We consider 6 crystals of space group Cmmm that contain germanium. Their lattice parameter c and band gap were computed in VASP 6.6.1 at the AM05 level and are listed below.

```
crystal    c (Å)  band gap (eV)
Hf3TiGe4   3.763            0.0
Li7Ge2     4.481            0.0
TiSiGe2O8  5.747            1.6
SiGe2SnO8  5.878            1.7
ZrSiGe2O8  5.923            2.1
HfSiGe2O8  5.890            2.2
```

Crystals with a larger lattice parameter c tend to have a larger band gap as well. The rule is not strict. Compare ZrSiGe2O8 and HfSiGe2O8. The lattice parameter c of ZrSiGe2O8 is larger, at 5.923 Å against 5.890 Å. Yet its band gap is smaller: 2.1 eV against 2.2 eV. A single element changes in the series TiSiGe2O8 5.747 Å, ZrSiGe2O8 5.923 Å, HfSiGe2O8 5.890 Å, each time to the one below it. The lattice parameter c rises at some steps and falls at others.